**Mean nearest-neighbour distance and work function of films with (11-20) faces that contain selenium**

We calculate the mean nearest-neighbour distance and work function of 11 films with (11-20) faces that contain selenium. We use PBE and run the calculations in VASP 6.6.1. The table below shows the results.

```
crystal           crystal structure                    film  mean nearest-neighbour distance (Å)  work function (eV)
ZnCuSe2(11-20)                  R3m                   5.9 Å                               2.3708               5.623
Al4P2SeS2(11-20)                  –  8 Å, Se at the surface                               2.3543               5.557
MnCuSe2(11-20)                 R-3m                   3.7 Å                               2.3260               5.264
Cd2SeS(11-20)                  R-3m                   5.9 Å                               2.7357               5.034
MnFeSe2(11-20)                P-3m1                   7.6 Å                               2.4717               4.880
AgSnSe2(11-20)                 R-3m                   6.1 Å                               2.6996               4.656
YbTlSeS(11-20)                  R3m                   6.3 Å                               2.7998               4.649
GaSe(11-20)               NiAs type                   3.8 Å                               2.6427               4.460
TlBiSe2(11-20)                 R-3m                   6.5 Å                               2.9943               4.317
Mg3SeO2(11-20)                P-3m1                   9.9 Å                               2.1240               3.979
Ta2SeC(11-20)                 P-6m2                   7.9 Å                               2.2722               3.977
```

In this table the work function and the mean nearest-neighbour distance show no clear relation. ZnCuSe2(11-20) has the largest work function in the table, at 5.623 eV. Ta2SeC(11-20) has the smallest, at 3.977 eV.